We calculate the formation energy and density of states near the Fermi level of 11 crystals that contain niobium with PBE in CP2K 2026.2 and collect the values in the table below. We obtain the mean atomic mass from the formula, not from the calculations.

\begin{tabular}{lrrrr}
\hline
crystal & structure & mean atomic mass (u) & formation energy (eV/atom) & DOS within 0.2 eV of the Fermi level (states/eV per atom) \\
\hline
TiNbCN & P4/mmm & 42 & -1.1305 & 0.39 \\
YNbSi4 & I4/mmm & 49 & -0.0992 & 0.60 \\
TiTaNbSi3 & I4mm & 68 & -0.2625 & 0.63 \\
TiNbGe2 & Cmmm & 72 & -0.3429 & 0.55 \\
Nb3V3GeSn & Pmm2 & 78 & -0.1193 & 1.34 \\
HfTaNbC3 & I4mm & 81 & -0.8110 & 0.32 \\
NbW4C5 & P-6m2 & 89 & -0.2353 & 0.26 \\
NbWGe4 & P4/mmm & 95 & -0.0649 & 0.32 \\
NbMo2 & CdI2 type & 95 & -0.0848 & 0.55 \\
NbAg & Cmmm & 100 & 0.2552 & 0.76 \\
NbW7 & P-4m2 & 172 & 0.0903 & 0.46 \\
\hline
\end{tabular}

In most pairs of crystals, the one with the higher mean atomic mass also has the higher formation energy. HfTaNbC3 and YNbSi4 go against this tendency: HfTaNbC3 has the higher mean atomic mass (81 u against 49 u), yet its formation energy is lower (-0.8110 eV/atom against -0.0992 eV/atom). TiNbCN shows the lowest formation energy, -1.1305 eV/atom, and NbAg the highest, 0.2552 eV/atom. Crystals that contain carbon (3 of them) reach a mean formation energy of -0.7256 eV/atom, against -0.0785 eV/atom for the rest.